Crystals of three elements: effective electron mass, minimum direct gap, elastic constant C11 and bulk modulus

The effective electron mass, minimum direct gap, elastic constant C11 and bulk modulus shown here for 12 crystals of three elements were not measured but calculated, with PBE as implemented in VASP.

| crystal | structure | electron mass (mₑ) | minimum direct gap (eV) | C11 (GPa) | bulk modulus (GPa) |
|---|---|---|---|---|---|
| Cs3IBr2 | P-6m2 | 0.389 | 3.708 | 12.9 | 9 |
| CsSrI3 | cubic perovskite | 0.337 | 3.847 | 30.1 | 13 |
| Na2HCl | R-3m | 0.534 | 4.069 | 37.9 | 22 |
| BaLiBi | P-6m2 | 0.067 | 0.358 | 57.1 | 26 |
| Mg6TeSe5 | P3m1 | 0.193 | 1.566 | 64.9 | 43 |
| Ga3AsP2 | I-4m2 | 0.070 | 1.046 | 142.5 | 71 |
| AlAuS2 | P6_3/mmc | 0.304 | 1.866 | 105.5 | 78 |
| Be3HgO4 | I-42m | 0.301 | 1.792 | 254.2 | 167 |
| GaInO3 | P6_3/mmc | 0.176 | 1.522 | 256.4 | 167 |
| ScInN2 | P-3m1 | 0.373 | 1.161 | 353.2 | 179 |
| VCoSi | half-Heusler | 0.352 | 1.035 | 319.6 | 193 |
| MgSiO3 | R32 | 0.376 | 5.075 | 358.1 | 203 |

The elastic constant C11 and the bulk modulus tended to rise together: where the elastic constant C11 was higher, the bulk modulus was usually higher as well. An exception to this tendency was Ga3AsP2: its elastic constant C11 was higher than that of AlAuS2 (142.5 GPa against 105.5 GPa), yet its bulk modulus was lower (71 GPa against 78 GPa).